# Calculated maximum zone-centre phonon frequency without LO shift, formation energy and lattice parameter a for crystals with the Heusler structure that contain rhodium

The maximum zone-centre phonon frequency without LO shift, formation energy and lattice parameter a of 6 crystals with the Heusler structure that contain rhodium were calculated with PET-OMat-S, using UPET, and are given in the table.

```json
[
  {"crystal": "Al2NiRh", "max. phonon at Γ, no LO shift (cm⁻¹)": 322.72, "formation energy (eV/atom)": -0.820, "a (Å)": 5.909},
  {"crystal": "LiAl2Rh", "max. phonon at Γ, no LO shift (cm⁻¹)": 436.57, "formation energy (eV/atom)": -0.705, "a (Å)": 6.030},
  {"crystal": "Al2CuRh", "max. phonon at Γ, no LO shift (cm⁻¹)": 296.51, "formation energy (eV/atom)": -0.624, "a (Å)": 5.993},
  {"crystal": "MnRh2Ge", "max. phonon at Γ, no LO shift (cm⁻¹)": 228.59, "formation energy (eV/atom)": -0.434, "a (Å)": 6.072},
  {"crystal": "MnRh2Sn", "max. phonon at Γ, no LO shift (cm⁻¹)": 197.76, "formation energy (eV/atom)": -0.425, "a (Å)": 6.292},
  {"crystal": "Cd2AgRh", "max. phonon at Γ, no LO shift (cm⁻¹)": 151.69, "formation energy (eV/atom)": -0.076, "a (Å)": 6.600}
]
```

Maximum zone-centre phonon frequency without LO shift is highest for LiAl2Rh (436.57 cm⁻¹) and lowest for Cd2AgRh (151.69 cm⁻¹). Maximum zone-centre phonon frequency without LO shift tends to be lower where formation energy is higher.

One exception: the formation energy of LiAl2Rh is higher than that of Al2NiRh, -0.705 eV/atom against -0.820 eV/atom, yet its maximum zone-centre phonon frequency without LO shift, 436.57 cm⁻¹, is higher than 322.72 cm⁻¹. The 3 crystals that contain aluminium have a mean maximum zone-centre phonon frequency without LO shift of 351.93 cm⁻¹, the rest 192.68 cm⁻¹.